The table lists 8 single layers that contain chlorine with their effective electron mass and energy above the bulk. We calculate all values with r2SCAN+D3(BJ) in VASP.

```
crystal	electron mass (mₑ)	energy above the bulk (J/m²)
YCl3	1.693	0.149
Cd2I3Cl	0.465	0.171
ScCl3	2.253	0.178
Cd3Br4Cl2	0.415	0.188
MgCd2Cl6	0.504	0.190
ZnCdBr2Cl2	0.409	0.199
MgCl2	0.406	0.199
GaTeCl	0.309	0.244
```

The effective electron mass ranges from 0.309 mₑ for GaTeCl to 2.253 mₑ for ScCl3. The energy above the bulk and the effective electron mass tend to move in opposite directions. A higher energy above the bulk usually goes with a smaller effective electron mass. An exception is ScCl3 against YCl3: ScCl3 has the higher energy above the bulk of the two (0.178 J/m² against 0.149 J/m²), yet its effective electron mass of 2.253 mₑ is larger than that of YCl3 (1.693 mₑ). The mean effective electron mass is 0.448 mₑ for the 4 crystals that contain cadmium and 1.165 mₑ for all others.